The table below gives the maximum gap near the Fermi level and change in volume per atom for 13 point defects in crystals that contain selenium. All values were obtained from PBE+D3(BJ) calculations carried out in VASP 6.6.1.

| crystal | crystal structure | defect | max. gap near the Fermi level (eV) | change in volume (%) |
|---|---|---|---|---|
| TeSe5 | C2 | I-doped, cell of 24 atoms | 0.247 | 1.50 |
| Sb2As2Te3Se3 | R3m | I-doped, cell of 30 atoms | 0.279 | 1.57 |
| Sn5Se9S | P3m1 | Cl-doped, cell of 45 atoms | 0.282 | 0.36 |
| Sb2TeSe2 | R3m | 25% I, −1% biaxial strain in the (0001) plane | 0.283 | 1.50 |
| MoTeSe | P-3m1 | S-doped, cell of 24 atoms | 0.292 | -0.69 |
| Mo4Se3S5 | Pm | 20% Cl | 0.296 | 0.74 |
| W2Se3S | P3m1 | 8.33% Br | 0.352 | 0.47 |
| ZrSnSeS3 | P3m1 | P-doped, cell of 24 atoms | 0.359 | -0.10 |
| Sb2TeSeS | R3m | Sn-doped, cell of 35 atoms | 0.488 | -0.49 |
| WMoSe2S2 | P-6m2 | 12.5% As, +1.5% biaxial strain in the (0001) plane | 0.489 | -1.12 |
| ZrSeS | P3m1 | Cl-doped, cell of 27 atoms | 0.544 | -0.54 |
| WMo2Se6 | Cm | S-doped, cell of 27 atoms | 0.784 | -0.63 |
| SbSeI | Pnma | 25% Te | 0.994 | -2.19 |

For the majority of entries, a crystal whose maximum gap near the Fermi level is larger than that of another has a smaller change in volume per atom. This trend is not without exceptions. P-doped ZrSnSeS3 has a larger maximum gap near the Fermi level than S-doped MoTeSe (0.359 eV against 0.292 eV), yet its change in volume per atom is larger (-0.10 % against -0.69 %). With a maximum gap near the Fermi level of 0.994 eV, SbSeI with 25% Te stands at the upper end of the range, while I-doped TeSe5, at 0.247 eV, marks the lower end.